Listed below are 9 crystals that contain zinc. For each, the band gap and bulk modulus were obtained by calculation with PW91 in SIESTA 5.4.2.

<table>
<tr><th>crystal</th><th>structure</th><th>band gap (eV)</th><th>bulk modulus (GPa)</th></tr>
<tr><td>ZnO</td><td>zinc blende</td><td>0.838</td><td>121</td></tr>
<tr><td>TiZn</td><td>R-3m</td><td>0.000</td><td>99</td></tr>
<tr><td>LaZnPt2</td><td>P4/mmm</td><td>0.000</td><td>112</td></tr>
<tr><td>ZnAg</td><td>CsCl type</td><td>0.000</td><td>102</td></tr>
<tr><td>ZnPt3</td><td>Cu3Au type</td><td>0.000</td><td>210</td></tr>
<tr><td>MgZn2N2</td><td>P-3m1</td><td>0.286</td><td>128</td></tr>
<tr><td>LuZnAlPd</td><td>F-43m</td><td>0.000</td><td>108</td></tr>
<tr><td>MgZn2</td><td>cubic Laves</td><td>0.000</td><td>88</td></tr>
<tr><td>ZnCd2Se3</td><td>I-4m2</td><td>0.693</td><td>51</td></tr>
</table>

The highest bulk modulus in the table belongs to ZnPt3, with 210 GPa, and the lowest to ZnCd2Se3, with 51 GPa. The band gap gives no reliable indication of the bulk modulus in this set.